### Crystals that contain hafnium: calculated band gap and density

We calculate the band gap and density of 13 crystals that contain hafnium with r2SCAN, using VASP 6.6.1, and collect the results in the table below.

| crystal | band gap (eV) | density (g/cm³) |
|---|---|---|
| HfGeSn4N8 (Pm) | 0.940 | 6.2 |
| HfTa5N6 (P-6m2) | 0.000 | 15.0 |
| HfS2 (fluorite) | 0.000 | 6.8 |
| CeHf3O8 (Pm-3m) | 2.382 | 9.9 |
| ZrHf2O6 (Immm) | 4.057 | 9.3 |
| HfTi2NbO8 (Cm) | 0.000 | 5.2 |
| Hf2SnPbO6 (P4/mmm) | 2.457 | 9.3 |
| HfWS4 (P-4m2) | 0.000 | 7.3 |
| HfSiSn2O8 (Pmmm) | 2.376 | 7.1 |
| HfNb2VN4 (Pmm2) | 0.000 | 9.4 |
| Hf2TiGeO8 (P2) | 3.499 | 6.8 |
| HfSnS4 (I-4) | 1.915 | 4.0 |
| Hf2NbIrO8 (Cmm2) | 0.829 | 8.9 |

A similar density does not guarantee a similar band gap: Hf2SnPbO6 and HfNb2VN4 have 9.3 g/cm³ and 9.4 g/cm³, but 2.457 eV and 0.000 eV. Knowing the density of a crystal here tells you little about its band gap. The mean band gap is 2.229 eV for the 7 crystals that contain oxygen and 0.476 eV for the rest.